The following table gives calculated densities of states near the Fermi level for 13 crystals that contain indium. The calculations used MS2 and were carried out with VASP 6.6.1. All calculations start from structures previously relaxed with PBEsol. Mean atomic masses are included for reference. They follow from the formula of each crystal.

| crystal | structure | DOS within 0.2 eV of the Fermi level (states/eV per atom) | mean atomic mass (u) |
|---|---|---|---|
| InRe6GeC2 | P4/mmm | 0.94 | 133 |
| InTe3 | R3m | 0.61 | 124 |
| TiInAg2 | Heusler | 0.54 | 95 |
| InSn | NiAs type | 0.52 | 117 |
| La3InN | Pm-3m | 0.49 | 109 |
| TiInCu2 | Heusler | 0.46 | 72 |
| InAu2Pd | P3m1 | 0.35 | 154 |
| GaInAsN | R3m | 0.32 | 68 |
| MgIn2GeO6 | P4/mmm | 0.23 | 42 |
| NaInSi | P4/nmm | 0.15 | 55 |
| Ga3InAsN3 | P3m1 | 0.12 | 55 |
| InCuTe2 | R3m | 0.10 | 108 |
| InBP2 | P3m1 | 0.07 | 47 |

- As a tendency, the mean atomic mass is higher for crystals whose density of states near the Fermi level is higher.
- TiInAg2 and InAu2Pd run against the tendency: with a density of states near the Fermi level of 0.54 states/eV per atom against 0.35 states/eV per atom, TiInAg2 has the higher density of states near the Fermi level, whereas its mean atomic mass, 95 u against 154 u, is lower.
- Another exception is found for GaInAsN and InCuTe2. Of the two, GaInAsN has the higher density of states near the Fermi level, at 0.32 states/eV per atom against 0.10 states/eV per atom, while its mean atomic mass (68 u) is lower than that of InCuTe2 (108 u).
- Within the table, the density of states near the Fermi level is highest for InRe6GeC2, at 0.94 states/eV per atom, and lowest for InBP2, at 0.07 states/eV per atom.